### Crystals of space group P2 and their calculated mean nearest-neighbour distance, formation energy and density

The following table reports calculated values of the mean nearest-neighbour distance, formation energy and density for 16 crystals of space group P2, obtained at the MACE-MPA-0 level in MACE.

```
crystal	mean nearest-neighbour distance (Å)	formation energy (eV/atom)	density (g/cm³)
NiPt	2.6213	-0.0579	15.549
LaTa2AlO8	1.9543	-3.1523	7.290
HfTiTaSi6	2.5705	-0.4763	7.147
LaScTa2O8	1.9899	-3.3561	7.082
La2TaNbO8	2.0164	-3.3516	6.672
ZrHf2SiO8	1.9290	-3.3420	6.477
GeSnBi2Sb2Te8	2.9342	-0.1345	6.362
LaTiTaNbO8	1.9599	-3.0933	6.307
TiTaVSi6	2.5187	-0.4997	6.000
GeSnBi2Sb2Se8	2.7378	-0.2535	5.998
HfTi3O8	1.9027	-3.3026	5.651
GeSnBi2Sb2S8	2.6148	-0.2210	5.036
Zr2TiVSi8	2.5418	-0.4739	4.702
AlGa2InP2N2	2.1056	-0.3127	4.646
HfSiSnO6	1.7687	-2.5994	3.844
ZrSiGeO6	1.7091	-2.6154	2.845
```

On the whole, the formation energy and the mean nearest-neighbour distance rise together: where the formation energy is higher, the mean nearest-neighbour distance is usually larger too. One pair that goes against it is HfSiSnO6 and La2TaNbO8. Although HfSiSnO6 has the higher formation energy, -2.5994 eV/atom compared with -3.3516 eV/atom, its mean nearest-neighbour distance of 1.7687 Å is smaller than the 2.0164 Å of La2TaNbO8. A further exception is found in ZrSiGeO6 and LaScTa2O8: ZrSiGeO6 has the higher formation energy (-2.6154 eV/atom against -3.3561 eV/atom), yet its mean nearest-neighbour distance of 1.7091 Å is smaller than the 1.9899 Å of LaScTa2O8. The largest mean nearest-neighbour distance in the set belongs to GeSnBi2Sb2Te8 (2.9342 Å), and the smallest to ZrSiGeO6 (1.7091 Å). The mean nearest-neighbour distance climbs at each step through GeSnBi2Sb2S8 2.6148 Å, GeSnBi2Sb2Se8 2.7378 Å, GeSnBi2Sb2Te8 2.9342 Å, a series in which only one element moves down its group.